For 13 crystals of space group Pm-3n, the table gives the lattice parameter a and elastic constant C11. These values come from calculations with PBEsol, carried out in VASP.

```
crystal   a (Å)  C11 (GPa)
Cr3Si    4.4641      522.4
Nb3Rh    5.1054      412.4
Cr3Sn    4.7314      366.3
Ti3Pt    4.9768      277.1
GaMo3    4.9159      462.5
PtMo3    4.9574      533.7
Ta3Si    5.0743      378.8
Cr3Ge    4.5274      477.7
AgMo3    4.9862      443.1
V3Pt     4.7541      433.3
Hf3Ge    5.3635      245.6
Zr3Tl    5.5846      212.8
Zr3Sn    5.5697      200.9
```

On the whole, crystals with a higher elastic constant C11 have a smaller lattice parameter a, though there are exceptions. One exception is AgMo3 compared with Cr3Sn. Although the elastic constant C11 of AgMo3 is higher, at 443.1 GPa against 366.3 GPa, its lattice parameter a of 4.9862 Å is larger than the 4.7314 Å of Cr3Sn. The elastic constant C11 spans from 200.9 GPa for Zr3Sn up to 533.7 GPa for PtMo3. If we change only one element and move it down its group, the elastic constant C11 falls at each step: Cr3Si 522.4 GPa, Cr3Ge 477.7 GPa, Cr3Sn 366.3 GPa.